## Computed values of mean nearest-neighbour distance and density for elemental crystals

Calculations with PBE+SOC in VASP gave the mean nearest-neighbour distance and density of 16 elemental crystals, which are collected in this table.

```
crystal     mean nearest-neighbour distance (Å)  density (g/cm³)
Na (hcp)                                   3.71              1.0
Y (hcp)                                    3.53              4.5
Ti (hcp)                                   2.88              4.6
Ti (bcc)                                   2.82              4.6
Sb (Pm-3m)                                 3.11              6.7
Sn (Imma)                                  3.08              6.9
Nb (bcc)                                   2.88              8.4
Bi (Pm-3m)                                 3.30              9.6
Bi (C2/m)                                  3.23              9.9
Lu (hcp)                                   3.40             10.0
Mo (bcc)                                   2.74             10.1
Tc (hcp)                                   2.71             11.4
Ru (hcp)                                   2.65             12.3
Ta (bcc)                                   2.87             16.4
W (bcc)                                    2.76             18.8
Re (hcp)                                   2.75             20.7
```

In most cases, a larger mean nearest-neighbour distance went with a lower density. The tendency did not hold for Lu and Ti (bcc). Lu had a mean nearest-neighbour distance of 3.40 Å and a density of 10.0 g/cm³, while Ti (bcc) had 2.82 Å and 4.6 g/cm³, so the larger mean nearest-neighbour distance came with the higher density. The highest density in the table, 20.7 g/cm³, was found for Re. The lowest, 1.0 g/cm³, was found for Na.